The 12 point defects in crystals that contain selenium in the following table were each treated with PBE+D3(BJ) in GPAW 26.7.0, and the table shows the calculated distance to the site's neighbours and change in volume per atom.

| crystal | crystal structure | defect | mean distance to neighbours (Å) | change in volume (%) |
|---|---|---|---|---|
| Ga2Tl2TeSe3 | P3m1 | Hg-doped, cell of 32 atoms | 2.6793 | −1.22 |
| W2Se3S | P3m1 | P-doped, cell of 24 atoms | 2.4215 | −0.68 |
| ZrHf3SeS7 | Cm | Y-doped, cell of 24 atoms | 2.6669 | 0.72 |
| Ga2In2SeS3 | P3m1 | Zn-doped, +1.5% biaxial strain in the (0001) plane, cell of 32 atoms | 2.4839 | −2.37 |
| HfSe2 | CdI2 type | Br-doped, −0.5% biaxial strain in the (0001) plane, cell of 27 atoms | 2.8000 | 0.56 |
| TiSn2Se6 | P-3m1 | Bi-doped, cell of 36 atoms | 2.8211 | 0.47 |
| In2SeS | P-6m2 | 25% Sb | 2.9128 | 0.81 |
| GaInSeS | R3m | Mg-doped, cell of 28 atoms | 2.5538 | −0.99 |
| TaMoSe3S | P3m1 | 16.7% As, +1% biaxial strain in the (0001) plane | 2.7176 | 0.44 |
| PtSnSe2S2 | Pm | P-doped, cell of 24 atoms | 2.5166 | −3.51 |
| ZrHfSeS3 | P3m1 | Br-doped, cell of 24 atoms | 2.7778 | 0.96 |
| Se | P3_221 | 11.1% P | 2.3048 | −4.67 |

Crystals with a larger change in volume per atom tend to have a larger distance to the site's neighbours as well, although the trend is not perfect. Compare P-doped W2Se3S with Hg-doped Ga2Tl2TeSe3: P-doped W2Se3S has the larger change in volume per atom (−0.68 % against −1.22 %) but the smaller distance to the site's neighbours (2.4215 Å against 2.6793 Å). The distance to the site's neighbours ranges from 2.3048 Å for Se with 11.1% P to 2.9128 Å for In2SeS with 25% Sb.